We compute the density and mean nearest-neighbour distance of 14 crystals that contain mercury with PBE, using VASP, and collect the results in the table. Unlike the other columns, the mean atomic mass depends only on the formula.

```json
[
  {"crystal": "HgPt", "structure": "P4/mmm", "mean atomic mass (u)": 197.84, "density (g/cm³)": 18.088, "mean nearest-neighbour distance (Å)": 2.917},
  {"crystal": "NiCuHg2", "structure": "P4/mmm", "mean atomic mass (u)": 130.85, "density (g/cm³)": 13.324, "mean nearest-neighbour distance (Å)": 2.759},
  {"crystal": "HgO2", "structure": "Pa-3", "mean atomic mass (u)": 77.53, "density (g/cm³)": 8.737, "mean nearest-neighbour distance (Å)": 1.793},
  {"crystal": "HgPb2Te3", "structure": "Imm2", "mean atomic mass (u)": 166.30, "density (g/cm³)": 8.008, "mean nearest-neighbour distance (Å)": 3.057},
  {"crystal": "ZrTa2HgO8", "structure": "Cm", "mean atomic mass (u)": 65.14, "density (g/cm³)": 7.828, "mean nearest-neighbour distance (Å)": 1.988},
  {"crystal": "Cd2HgO3", "structure": "Cm", "mean atomic mass (u)": 78.90, "density (g/cm³)": 7.444, "mean nearest-neighbour distance (Å)": 2.234},
  {"crystal": "Hg2As3I", "structure": "C2/c", "mean atomic mass (u)": 125.47, "density (g/cm³)": 7.307, "mean nearest-neighbour distance (Å)": 2.658},
  {"crystal": "Zn4Hg4Te3SeS4", "structure": "P3m1", "mean atomic mass (u)": 103.37, "density (g/cm³)": 6.256, "mean nearest-neighbour distance (Å)": 2.481},
  {"crystal": "Sr2HgSn", "structure": "I4/mmm", "mean atomic mass (u)": 123.64, "density (g/cm³)": 6.167, "mean nearest-neighbour distance (Å)": 3.510},
  {"crystal": "Cd3HgTe3Se", "structure": "Cm", "mean atomic mass (u)": 124.95, "density (g/cm³)": 5.962, "mean nearest-neighbour distance (Å)": 2.787},
  {"crystal": "Cd4HgTe5", "structure": "Imm2", "mean atomic mass (u)": 128.82, "density (g/cm³)": 5.880, "mean nearest-neighbour distance (Å)": 2.867},
  {"crystal": "Zn3Hg3Pb2S8", "structure": "P3m1", "mean atomic mass (u)": 91.80, "density (g/cm³)": 5.838, "mean nearest-neighbour distance (Å)": 2.500},
  {"crystal": "In2HgSe4", "structure": "I-4", "mean atomic mass (u)": 106.59, "density (g/cm³)": 5.795, "mean nearest-neighbour distance (Å)": 2.653},
  {"crystal": "CsK3Cd2Hg2Sb4", "structure": "Pm", "mean atomic mass (u)": 113.60, "density (g/cm³)": 4.980, "mean nearest-neighbour distance (Å)": 3.167}
]
```

At 18.088 g/cm³, the density of HgPt exceeds that of every other crystal here, and at 4.980 g/cm³, the density of CsK3Cd2Hg2Sb4 falls below all the rest. In this table, the mean atomic mass and the density show no clear relation. Despite a similar mean atomic mass, 130.85 u for NiCuHg2 and 128.82 u for Cd4HgTe5, the two differ clearly in the density: 13.324 g/cm³ against 5.880 g/cm³.